For 12 crystals of space group R3m that contain sulfur, we calculated the formation energy and band gap with rev-vdW-DF2, using Quantum ESPRESSO 7.5, and gathered the results in the table. Mean atomic masses need no calculations of this kind, since the formula fixes them.

| crystal | formation energy (eV/atom) | band gap (eV) | mean atomic mass (u) |
|---|---|---|---|
| BePbTeS | -0.5280 | 0.0 | 94.0 |
| GeS | -0.3742 | 0.5 | 52.3 |
| Ge2BiSb3S8 | -0.3410 | 0.2 | 69.7 |
| TaNb3S8 | -1.2097 | 0.0 | 59.7 |
| BiSbS3 | -0.4002 | 0.4 | 85.4 |
| Ge2Sb2Te4S | -0.1187 | 0.3 | 103.5 |
| In2PbTe2S2 | -0.1837 | 0.0 | 108.0 |
| PdPtS2 | -0.2788 | 0.0 | 91.4 |
| CdHgS2 | -0.3106 | 0.0 | 94.3 |
| TiPbS3 | -0.9899 | 0.0 | 70.2 |
| Al2SeS | -0.8769 | 1.3 | 41.2 |
| SnSb2Te2S2 | -0.2709 | 0.0 | 97.4 |

Ge2Sb2Te4S has the highest formation energy in the table, at -0.1187 eV/atom, and TaNb3S8 the lowest, at -1.2097 eV/atom. Here mean atomic mass and formation energy go hand in hand. Where the mean atomic mass is higher, the formation energy is usually higher too. Not every crystal fits. BePbTeS has a mean atomic mass of 94.0 u and Ge2BiSb3S8 one of 69.7 u, so the mean atomic mass of BePbTeS is higher. Yet the formation energy of BePbTeS is lower: -0.5280 eV/atom against -0.3410 eV/atom. TiPbS3 and GeS break the pattern too: TiPbS3 has the higher mean atomic mass (70.2 u against 52.3 u), yet its formation energy is lower than that of GeS (-0.9899 eV/atom against -0.3742 eV/atom). On average, the formation energy is -0.2753 eV/atom for the 4 crystals that contain tellurium and -0.5977 eV/atom for the others. The mean atomic mass barely differs between Ge2BiSb3S8 (69.7 u) and TiPbS3 (70.2 u), but the formation energy clearly does, at -0.3410 eV/atom and -0.9899 eV/atom. Whether all of these crystals can be made remains an open question that calculations of this kind do not answer, and some exist only on paper.